Listed below are 10 niobium-doped crystals with their distance to the site's neighbours and change in volume per atom, all calculated with MACE-MPA-0 in MACE.

```json
[
  {"crystal": "TiH2", "crystal structure": "fluorite", "defect": "Nb-doped, cell of 24 atoms", "mean distance to neighbours (Å)": 1.948, "change in volume (%)": 1.770},
  {"crystal": "MgSeO4", "crystal structure": "Cmcm", "defect": "Nb-doped, cell of 36 atoms", "mean distance to neighbours (Å)": 1.862, "change in volume (%)": 2.024},
  {"crystal": "V3Pd", "crystal structure": "Pm-3n", "defect": "Nb-doped, cell of 32 atoms", "mean distance to neighbours (Å)": 2.838, "change in volume (%)": 1.330},
  {"crystal": "Ba2ZrSnO6", "crystal structure": "P4/mmm", "defect": "Nb-doped, cell of 40 atoms", "mean distance to neighbours (Å)": 2.040, "change in volume (%)": -0.718},
  {"crystal": "TlW6O18", "crystal structure": "P6mm", "defect": "Nb-doped, cell of 25 atoms", "mean distance to neighbours (Å)": 1.997, "change in volume (%)": 0.776},
  {"crystal": "Ti3Ta3Al2C4", "crystal structure": "P3m1", "defect": "Nb-doped, cell of 48 atoms", "mean distance to neighbours (Å)": 2.156, "change in volume (%)": 0.309},
  {"crystal": "Si2N2O", "crystal structure": "Cmc2_1", "defect": "Nb-doped, cell of 40 atoms", "mean distance to neighbours (Å)": 1.942, "change in volume (%)": 3.048},
  {"crystal": "MoPbO4", "crystal structure": "I4_1/a", "defect": "Nb-doped, cell of 24 atoms", "mean distance to neighbours (Å)": 1.900, "change in volume (%)": 1.703},
  {"crystal": "TaRu", "crystal structure": "R-3m", "defect": "Nb-doped, cell of 32 atoms", "mean distance to neighbours (Å)": 2.859, "change in volume (%)": -0.020},
  {"crystal": "ScTa2V", "crystal structure": "Pmm2", "defect": "Nb-doped, cell of 32 atoms", "mean distance to neighbours (Å)": 2.995, "change in volume (%)": -0.998}
]
```

At 3.048 %, the change in volume per atom of Nb-doped Si2N2O is the largest listed. Nb-doped ScTa2V sits at the other end with -0.998 %. As a rule, though not always, the entries with a larger change in volume per atom show a smaller distance to the site's neighbours. Consider Nb-doped V3Pd and Nb-doped Ba2ZrSnO6. Although the change in volume per atom of Nb-doped V3Pd is larger (1.330 % against -0.718 %), its distance to the site's neighbours is larger: 2.838 Å against 2.040 Å. Crystals that contain tantalum, 3 in all, reach a mean change in volume per atom of -0.236 %. The remaining ones come to 1.419 %.